## Crystals of space group Pmn2_1: shear modulus, minimum optical phonon frequency and maximum zone-centre phonon frequency without LO shift

Here are 13 crystals of space group Pmn2_1 with their shear modulus, minimum optical phonon frequency and maximum zone-centre phonon frequency without LO shift. The values come from PET-OMat-S calculations run in UPET.

```json
[
  {"crystal": "VMo2N3", "shear modulus (GPa)": 182, "min. optical phonon at Γ (cm⁻¹)": 145, "max. phonon at Γ, no LO shift (cm⁻¹)": 648},
  {"crystal": "FeTeS", "shear modulus (GPa)": 77, "min. optical phonon at Γ (cm⁻¹)": 110, "max. phonon at Γ, no LO shift (cm⁻¹)": 328},
  {"crystal": "NbPd2MoSi2", "shear modulus (GPa)": 78, "min. optical phonon at Γ (cm⁻¹)": 105, "max. phonon at Γ, no LO shift (cm⁻¹)": 388},
  {"crystal": "ZrTiGe2", "shear modulus (GPa)": 62, "min. optical phonon at Γ (cm⁻¹)": 101, "max. phonon at Γ, no LO shift (cm⁻¹)": 271},
  {"crystal": "FeMoAs2", "shear modulus (GPa)": 68, "min. optical phonon at Γ (cm⁻¹)": 83, "max. phonon at Γ, no LO shift (cm⁻¹)": 294},
  {"crystal": "Ga2CoCu", "shear modulus (GPa)": 40, "min. optical phonon at Γ (cm⁻¹)": 82, "max. phonon at Γ, no LO shift (cm⁻¹)": 253},
  {"crystal": "Ir2SiGe", "shear modulus (GPa)": 77, "min. optical phonon at Γ (cm⁻¹)": 81, "max. phonon at Γ, no LO shift (cm⁻¹)": 383},
  {"crystal": "TiAl2Pt", "shear modulus (GPa)": 42, "min. optical phonon at Γ (cm⁻¹)": 68, "max. phonon at Γ, no LO shift (cm⁻¹)": 369},
  {"crystal": "ZrNiGe2", "shear modulus (GPa)": 38, "min. optical phonon at Γ (cm⁻¹)": 67, "max. phonon at Γ, no LO shift (cm⁻¹)": 269},
  {"crystal": "Ti2CoAuP2", "shear modulus (GPa)": 45, "min. optical phonon at Γ (cm⁻¹)": 65, "max. phonon at Γ, no LO shift (cm⁻¹)": 353},
  {"crystal": "ZrPtGe2", "shear modulus (GPa)": 28, "min. optical phonon at Γ (cm⁻¹)": 58, "max. phonon at Γ, no LO shift (cm⁻¹)": 227},
  {"crystal": "Pt2GePb", "shear modulus (GPa)": 30, "min. optical phonon at Γ (cm⁻¹)": 46, "max. phonon at Γ, no LO shift (cm⁻¹)": 217},
  {"crystal": "PdPtSi2", "shear modulus (GPa)": 65, "min. optical phonon at Γ (cm⁻¹)": 45, "max. phonon at Γ, no LO shift (cm⁻¹)": 395}
]
```

There is a general tendency for the shear modulus to be higher where the maximum zone-centre phonon frequency without LO shift is higher, with some exceptions. TiAl2Pt doesn't fit that tendency. Its maximum zone-centre phonon frequency without LO shift is higher than that of FeMoAs2 (369 cm⁻¹ against 294 cm⁻¹), yet its shear modulus is lower (42 GPa against 68 GPa). Taking the 3 crystals that contain molybdenum as one group, their mean shear modulus is 109 GPa, while the other crystals average 50 GPa. At the top end for shear modulus is VMo2N3 with 182 GPa. At the bottom is ZrPtGe2 with 28 GPa.